In this round I calculated Debye temperature, shear modulus and elastic constant C11 for 10 crystals that contain oxygen using MACE with MACE-MPA-0, and I list the values here.

\begin{tabular}{lrrr}
\hline
crystal & elastic Debye temperature (K) & shear modulus (GPa) & C11 (GPa) \\
\hline
ScGa3B4O12 (R32) & 617.0 & 65.2 & 350 \\
La2ScInO6 (P4/mmm) & 474.3 & 74.9 & 260 \\
Ba2GaSbO6 (P4/mmm) & 465.1 & 77.1 & 244 \\
ScAlBi2O6 (R-3) & 412.8 & 65.2 & 217 \\
CaMgAl4O8 (F-43m) & 657.4 & 63.2 & 213 \\
SrCaPt3O8 (R3m) & 305.5 & 37.0 & 206 \\
TiSiO4 (P-3m1) & 466.4 & 27.2 & 141 \\
BaSnTeO2 (P4/mmm) & 230.0 & 22.8 & 124 \\
Ag3AsO3 (R3c) & 196.3 & 14.8 & 58 \\
RbSn2Sb3O12 (R-3) & 273.5 & 21.7 & 44 \\
\hline
\end{tabular}

As far as I can see, the Debye temperature tends to follow the elastic constant C11: where the elastic constant C11 is higher, the Debye temperature is usually higher too. The trend does not hold for La2ScInO6 and CaMgAl4O8. Although the elastic constant C11 of La2ScInO6 is higher (260 GPa compared with 213 GPa), its Debye temperature of 474.3 K is lower than the 657.4 K of CaMgAl4O8. The elastic constant C11 of ScAlBi2O6, 217 GPa, is close to that of CaMgAl4O8, 213 GPa. The Debye temperature is not, since I get 412.8 K and 657.4 K.